The following table covers 16 films with (110) faces. Their density of states near the Fermi level and work function are not measured values but results of PBEsol calculations that I carried out with GPAW. The crystal structures were relaxed beforehand with a different method, PBE.

```
crystal	crystal structure	film	DOS within 0.2 eV of the Fermi level (states/eV per atom)	work function (eV)
NiCuAgSn(110)	F-43m	8.9 Å	0.458	4.5
ZnCu(110)	CsCl type	10.5 Å	0.305	4.8
IrRu(110)	P4/mmm	9.6 Å	1.327	5.3
Li2GaPTe(110)	P4/mmm	10.2 Å	0.248	4.6
TaC(110)	rock salt	4.8 Å	0.659	4.4
Ti2Ag(110)	I4/mmm	10.4 Å	1.505	3.9
AlCo(110)	–	8 Å, Al at the surface	0.740	4.9
Mo(110)	bcc	11.2 Å	0.837	4.6
AlPd(110)	CsCl type	8.7 Å	0.399	4.9
CoCu2(110)	fluorite	9.8 Å	1.615	4.0
CuW(110)	P4/mmm	3.7 Å	0.586	4.4
FeCo(110)	CsCl type	8.0 Å	0.745	4.2
Al2PtRh(110)	P4/mmm	11.0 Å	0.367	4.9
TiH2(110)	fluorite	14.1 Å	0.552	3.2
Nb(110)	bcc	9.4 Å	1.354	4.6
MoN(110)	I4/mmm	4.0 Å	0.437	3.7
```

The density of states near the Fermi level does not follow the work function in any evident way here. Of the crystals in the table, CoCu2(110) has the highest density of states near the Fermi level (1.615 states/eV per atom) and Li2GaPTe(110) the lowest (0.248 states/eV per atom).